### Calculated lattice parameter a and band gap of crystals of space group I-42m

This table gives calculated lattice parameter a and band gap for 15 crystals of space group I-42m. The calculations used AM05 and were run in VASP. No calculation is involved in the mean atomic mass, which is obtained from the formula of each crystal.

```
crystal     mean atomic mass (u)   a (Å)  band gap (eV)
LaLuAl2O6                  46.38  5.2341           3.86
LuYAl2O6                   41.38  5.1665           3.78
BaSrZr2O6                  50.34  5.8261           3.52
CaZr2PbO6                  52.57  5.6923           3.32
LuScAl2O6                  36.99  5.1233           3.08
CaTi2PbO6                  43.90  5.4416           1.85
Zn2AlCuS4                  43.69  5.3208           1.77
Mg2AlCuSe4                 56.88  5.7528           1.43
Zn2GaCuS4                  49.03  5.3353           1.36
Zn2InCuS4                  54.67  5.4357           0.86
Zn2GaCuTe4                 96.80  6.0476           0.71
In2HgTe4                  134.38  6.2262           0.46
ZnCu2SiTe4                 91.37  5.9574           0.25
Cu3SbS4                    55.08  5.3491           0.00
Cu2HgSnS4                  71.83  5.5544           0.00
```

For the series Zn2AlCuS4 1.77 eV, Zn2GaCuS4 1.36 eV, Zn2InCuS4 0.86 eV, whose members differ only in one element taken from successive periods of the same group, the band gap decreases at every step. In most cases, a crystal with a larger band gap than another has the lower mean atomic mass of the two. Against this tendency, the mean atomic mass of LaLuAl2O6 is higher than that of LuScAl2O6, 46.38 u as opposed to 36.99 u, even though LaLuAl2O6 has the larger band gap of the two (3.86 eV as opposed to 3.08 eV). Separating the 6 crystals that contain oxygen from the rest gives mean band gap values of 3.23 eV and 0.76 eV respectively.